## Tabulated volume per atom and density for crystals that contain bismuth

In the table that follows, 9 crystals that contain bismuth are listed together with their volume per atom and density, as calculated with PBE in the unnamed plane-wave code. Unlike the other quantities, the mean atomic mass follows from the formula and is not a calculated result.

\begin{tabular}{lrrrr}
\hline
crystal & structure & mean atomic mass (u) & volume per atom (Å³) & density (g/cm³) \\
\hline
Be3Bi & P6\_3/m & 59.0 & 15.2 & 6.47 \\
InBi2F3 & R-3m & 98.3 & 19.8 & 8.25 \\
Si3Bi & Im-3m & 73.3 & 21.1 & 5.76 \\
InBiSe2 & P4/mmm & 120.4 & 26.2 & 7.63 \\
Zn6Bi & Pm-3m & 85.9 & 30.4 & 4.69 \\
GaBi2Sb3S & P3m1 & 126.4 & 30.5 & 6.89 \\
BiTe2 & cubic Laves & 154.7 & 30.9 & 8.31 \\
BiCl2 & rutile & 93.3 & 31.4 & 4.93 \\
In4Bi3P & I-42m & 139.6 & 36.2 & 6.40 \\
\hline
\end{tabular}

At one end of the range lies In4Bi3P, with a volume per atom of 36.2 Å³, and at the other end lies Be3Bi, with a volume per atom of 15.2 Å³. Crystals with a larger volume per atom tend to have a higher mean atomic mass as well. The tendency does not hold for Zn6Bi and InBi2F3. Here Zn6Bi has the larger volume per atom (30.4 Å³, against 19.8 Å³ for InBi2F3), but its mean atomic mass, 85.9 u, is lower than the 98.3 u found for InBi2F3. The comparison of Zn6Bi with GaBi2Sb3S is instructive. With a volume per atom of 30.4 Å³ and 30.5 Å³, respectively, the two are almost alike in this respect, but their mean atomic masses of 85.9 u and 126.4 u are clearly distinct.

The densities from PBE are usually slightly too low, because the volumes it gives are usually slightly larger than measured.